Below you'll find 7 crystals that contain germanium with their formation energy, density and volume per atom. These are calculated values. The method was PBE, run in VASP. Unlike the other columns, the mean atomic mass is fixed by the formula.

```
crystal	structure	mean atomic mass (u)	formation energy (eV/atom)	density (g/cm³)	volume per atom (Å³)
ZrSi6Ge3C4	R3m	38	0.09	4.20	14.85
Si3Ge5Sn2	Cm	68	0.06	4.59	24.80
ScAuGe	P6_3mc	105	-0.74	9.14	19.06
ScVSiGe	Pm	49	-0.51	5.06	16.12
BaZrAl4Si2Ge2	P2/m	54	-0.20	4.15	21.54
ScTaGe2S6	Fm-3m	56	-0.35	4.08	22.93
LiAgGe2B2	P-3m1	47	0.28	5.29	14.73
```

- Si3Ge5Sn2 has the largest volume per atom in the table, at 24.80 Å³. LiAgGe2B2 has the smallest, at 14.73 Å³.
- Crystals with a larger volume per atom mostly have a higher mean atomic mass as well. It is a tendency, not a strict rule.
- ScTaGe2S6 and ScAuGe go against this. ScTaGe2S6 has the larger volume per atom, 22.93 Å³ against 19.06 Å³. Yet its mean atomic mass is lower, 56 u against 105 u.